For 9 crystals of three elements, the minimum direct gaps were calculated with r2SCAN using VASP, and the results are given below. These calculations start from structures relaxed with another method, PBEsol. Unlike the other columns, the mean atomic mass comes directly from the formula, not from the calculations.

| crystal | structure | minimum direct gap (eV) | mean atomic mass (u) |
|---|---|---|---|
| LaYO3 | P3m1 | 4.898 | 55.2 |
| PbClF | P4/nmm | 3.957 | 87.2 |
| Y3Ge6N11 | P4bm | 3.338 | 42.8 |
| HfSi2N4 | Cc | 2.500 | 41.5 |
| Ta3SbO10 | Pmm2 | 2.466 | 58.9 |
| CdZnS2 | P-6m2 | 1.386 | 60.5 |
| GeSnO4 | Pmmm | 1.366 | 42.6 |
| InCo3O6 | R3 | 1.237 | 38.8 |
| Sn2SeS3 | Imm2 | 0.954 | 68.8 |

Sorting by mean atomic mass gives no clear order in minimum direct gap. The largest minimum direct gap in the table belongs to LaYO3 (4.898 eV), the smallest to Sn2SeS3 (0.954 eV).